**Calculated mean nearest-neighbour distance and formation energy of crystals that contain tantalum**

For 7 crystals that contain tantalum, the table reports the mean nearest-neighbour distance and formation energy. All entries come from PET-OMAD-S calculations that we run in UPET 0.3.1.

| crystal | structure | mean nearest-neighbour distance (Å) | formation energy (eV/atom) |
|---|---|---|---|
| Ta2AsP | Imm2 | 2.53 | −0.8093 |
| Ta3Nb3GaPt | R3 | 2.63 | −0.3152 |
| TiTaN2 | P-3m1 | 2.15 | −1.4287 |
| TaNbCN | R3m | 2.18 | −0.9822 |
| TaV4Mo | F-43m | 2.61 | −0.0614 |
| LuTaS2 | P-6m2 | 2.51 | −1.0285 |
| Ta3Mo3C4N2 | P2 | 2.19 | −0.5869 |

The table spans mean nearest-neighbour distance values between 2.15 Å, for TiTaN2, and 2.63 Å, for Ta3Nb3GaPt. The formation energy and the mean nearest-neighbour distance follow a common trend: where the formation energy is higher, the mean nearest-neighbour distance is usually larger too. Compared with LuTaS2, TaNbCN has a higher formation energy (−0.9822 eV/atom against −1.0285 eV/atom), yet a smaller mean nearest-neighbour distance (2.18 Å against 2.51 Å), contrary to the trend.